**Volume per atom and density of states near the Fermi level across a set of crystals that contain platinum**

Below are volume per atom and density of states near the Fermi level for 18 crystals that contain platinum. Every value is a calculated result. The calculations used rVV10 and were run in VASP 6.6.1.

| crystal | structure | volume per atom (Å³) | DOS within 0.2 eV of the Fermi level (states/eV per atom) |
|---|---|---|---|
| PtSi | Pnma | 15.93 | 0.25 |
| Al2Pt | I4/mmm | 15.62 | 0.25 |
| FePtH4O4 | P2/m | 9.03 | 0.28 |
| PtSi | zinc blende | 20.55 | 0.42 |
| Al4Ni3Pt | P4/mmm | 12.94 | 0.43 |
| Ta2Al3Pt | R-3m | 15.93 | 0.45 |
| PtSi | rock salt | 16.70 | 0.45 |
| PtMoTe4 | P-6m2 | 27.18 | 0.50 |
| CdPtSb3 | I4mm | 26.02 | 0.51 |
| PtWSe4 | P2/m | 22.75 | 0.56 |
| PtWSe2S2 | P2/m | 21.42 | 0.56 |
| PtMoSe4 | P-6m2 | 22.19 | 0.57 |
| PtMoTe2S2 | P3m1 | 22.58 | 0.58 |
| NbPtSe4 | P2/m | 23.38 | 0.62 |
| ScPt | CsCl type | 18.37 | 0.66 |
| FePt | WC type | 14.48 | 0.90 |
| Cr3Pt | P6_3/mmc | 13.05 | 1.22 |
| Cr3Pt | Pm-3n | 12.94 | 1.60 |

For Al4Ni3Pt the volume per atom is 12.94 Å³, and for Cr3Pt (P6_3/mmc) it is 13.05 Å³. These are close. The density of states near the Fermi level is 0.43 states/eV per atom and 1.22 states/eV per atom, which is a clear difference. Knowing the volume per atom of a crystal in this table says little about its density of states near the Fermi level.